Computed maximum atomic spin moment, degree of spin polarisation near the Fermi level and density of states near the Fermi level of crystals of space group P2/m that contain nickel

For 11 crystals of space group P2/m that contain nickel, the maximum atomic spin moment, degree of spin polarisation near the Fermi level and density of states near the Fermi level were computed with FLEUR MaX-R8.1 using LDA. The values are collected in the table below. Before these calculations, all structures were relaxed with PBEsol. The mean atomic mass is not a calculated result. It follows directly from the chemical formula.

```
crystal     max. spin moment of an atom (μB)  degree of spin polarisation (%)  mean atomic mass (u)  DOS within 0.2 eV of the Fermi level (states/eV per atom)
MnFeNi3Pd3                              3.43                               34                 75.77                                                      0.763
FeNiPd2                                 2.96                               69                 81.84                                                      1.035
FeNiPdPt                                2.90                               58                104.01                                                      1.139
Co5Ni                                   1.62                               66                 58.89                                                      1.146
Fe2CoNi                                 2.40                               48                 57.33                                                      1.163
MnFe2Ni3                                2.28                               23                 57.12                                                      1.172
CoNi2Cu                                 1.57                               70                 59.97                                                      1.356
CoNi2Pt                                 1.64                               66                 92.85                                                      1.403
CoNi2Pd                                 1.74                               77                 70.68                                                      1.412
MnCoNi2                                 1.91                                6                 57.81                                                      1.619
Ni5Pd3                                  0.77                               71                 76.59                                                      1.686
```

The maximum atomic spin moment ranges from 0.77 μB for Ni5Pd3 to 3.43 μB for MnFeNi3Pd3. Broadly speaking, maximum atomic spin moment and density of states near the Fermi level move in opposite directions: the crystals whose maximum atomic spin moment is larger mostly show a lower density of states near the Fermi level. A comparison of MnCoNi2 with Co5Ni runs the other way. With 1.91 μB against 1.62 μB, the maximum atomic spin moment of MnCoNi2 is larger, while its density of states near the Fermi level, 1.619 states/eV per atom against 1.146 states/eV per atom, is higher. Averaged over the 5 crystals that contain iron, the maximum atomic spin moment is 2.79 μB, whereas the others average 1.54 μB.